### Table: densities of states near the Fermi level of crystals that contain lithium

For 8 crystals that contain lithium, the table lists densities of states near the Fermi level. These are calculated values, obtained with AM05 in VASP 6.6.1. For the geometries, I used structures that had been relaxed with PBEsol beforehand. Just to be clear, the mean atomic masses are not computed results but are simply derived from the formulae.

```
crystal            DOS within 0.2 eV of the Fermi level (states/eV per atom)  mean atomic mass (u)
Li2I3 (R-3c)                                                            0.98                 78.92
LiMgGa2Ge2 (P3m1)                                                       0.29                 52.66
Li2Br3 (R-3c)                                                           1.05                 50.72
Li4GaIn2As (R-3m)                                                       0.29                 50.26
Li2GaRh (F-43m)                                                         0.33                 46.63
Li3GaIn (R3m)                                                           0.20                 41.07
Li2NbCuO4 (P-6m2)                                                       0.28                 29.29
Li2Cl3 (R-3c)                                                           1.11                 24.05
```

Comparing density of states near the Fermi level with mean atomic mass across these crystals, I find no recognisable pattern. Compare Li2Br3 and Li4GaIn2As: nearly equal in mean atomic mass (50.72 u, 50.26 u), yet clearly apart in density of states near the Fermi level (1.05 states/eV per atom, 0.29 states/eV per atom). Of all the crystals here, Li2Cl3 has the highest density of states near the Fermi level (1.11 states/eV per atom) and Li3GaIn the lowest (0.20 states/eV per atom). In Li2Cl3 1.11 states/eV per atom, Li2Br3 1.05 states/eV per atom, Li2I3 0.98 states/eV per atom, where only one element moves down its group, the density of states near the Fermi level goes down steadily.